For 14 crystals that contain aluminium, the table gives the Poisson's ratio, Debye temperature and elastic constant C33 as obtained from SevenNet-0+D3(BJ) calculations carried out with SevenNet 0.13.0. We should keep in mind that such calculations do not show whether every one of these crystals can be made. Some are known only on paper.

| crystal | structure | Poisson's ratio | elastic Debye temperature (K) | C33 (GPa) |
|---|---|---|---|---|
| AlGa2InSbAs3 | R3m | 0.348 | 216 | 99 |
| AlGa3Sb2As2 | P3m1 | 0.345 | 219 | 105 |
| Al4GaSb2P3 | R3m | 0.349 | 288 | 115 |
| AlGa4As4P | R3m | 0.319 | 291 | 119 |
| Lu2AlGaO6 | R3 | 0.312 | 472 | 252 |
| AlGaCu2O4 | P-3m1 | 0.351 | 484 | 541 |
| LaYAlGaO6 | R3 | 0.321 | 487 | 254 |
| AlGaIn2O6 | R-3 | 0.281 | 516 | 192 |
| Ba2TaAlO6 | P4/mmm | 0.232 | 519 | 223 |
| YSc3Al4In4N12 | P3m1 | 0.311 | 538 | 350 |
| ZrAl2PbO6 | P4/mmm | 0.287 | 580 | 338 |
| YScAlN3 | P3m1 | 0.310 | 651 | 392 |
| GaAlN2 | P3m1 | 0.281 | 687 | 338 |
| AlN | wurtzite | 0.282 | 846 | 327 |

As a rule, though not always, a crystal with a higher Debye temperature also has a higher elastic constant C33. AlN and AlGaCu2O4 go against this trend. AlN has the higher Debye temperature of the two (846 K against 484 K), yet its elastic constant C33, 327 GPa, is lower than that of AlGaCu2O4, 541 GPa. In Debye temperature, AlGaCu2O4 and LaYAlGaO6 hardly differ (484 K against 487 K). In elastic constant C33, however, they are well apart, at 541 GPa and 254 GPa. Averaged over the 3 crystals that contain antimony, the elastic constant C33 is 106 GPa. For the remaining crystals the mean is 302 GPa.